# Summary of ionisation energy, minimum direct gap and electron affinity for films with (110) faces

Using VASP 6.6.1 with SCAN, we calculated the ionisation energy, minimum direct gap and electron affinity of 9 films with (110) faces. The table summarizes the values. Structural relaxation was done in advance with r2SCAN, and these calculations start from the relaxed structures.

```
crystal       crystal structure    film  ionisation energy (eV)  minimum direct gap (eV)  electron affinity (eV)
SrCl2(110)             fluorite   7.3 Å                   6.271                    5.074                     1.2
YN(110)               rock salt   6.9 Å                   2.962                    1.217                     1.7
NaSbO2(110)                C2/c   9.2 Å                   4.213                    2.162                     2.1
SiO2(110)                C222_1   4.4 Å                   8.778                    6.338                     2.4
InAgSe2(110)              I-42d   4.3 Å                   6.128                    2.318                     3.9
CdS(110)            zinc blende  12.4 Å                   6.276                    1.857                     4.4
ZnSnAs2(110)              I-42d  10.3 Å                   5.039                    0.565                     4.6
TlCuSe2(110)              I-42d   8.3 Å                   5.062                    0.251                     4.8
GeO2(110)                 I-42d   5.4 Å                   8.353                    2.902                     5.5
```

In most cases, a higher ionisation energy goes together with a larger minimum direct gap. One exception: CdS(110) has a higher ionisation energy than InAgSe2(110) (6.276 eV against 6.128 eV), while the minimum direct gap of CdS(110) is smaller (1.857 eV against 2.318 eV). A further exception appears for TlCuSe2(110) and YN(110). Although the ionisation energy of TlCuSe2(110) (5.062 eV) is higher than that of YN(110) (2.962 eV), the minimum direct gap of TlCuSe2(110), 0.251 eV, is smaller than the 1.217 eV found for YN(110). Although SrCl2(110) and CdS(110) share almost the same ionisation energy (6.271 eV against 6.276 eV), the minimum direct gap of SrCl2(110) is 5.074 eV and that of CdS(110) is 1.857 eV.